**Minimum direct gap and volume per atom of crystals that contain scandium: Calculated Values**

This table covers 7 crystals that contain scandium. Their minimum direct gap and volume per atom come from BLYP calculations run in VASP.

| crystal | minimum direct gap (eV) | volume per atom (Å³) |
|---|---|---|
| LiScF4 (R-3m) | 5.8 | 11.7 |
| ScAl3O6 (R3) | 5.1 | 9.7 |
| ScAlO3 (Cc) | 4.1 | 15.1 |
| MgScS2I (I-4m2) | 2.0 | 28.4 |
| YScAlN3 (Imm2) | 1.4 | 12.1 |
| Sc4InN5 (I4/mmm) | 0.4 | 12.2 |
| Sc3AlN4 (P4/mmm) | 0.3 | 11.2 |

Sorting by the minimum direct gap leaves the volume per atom without a clear pattern.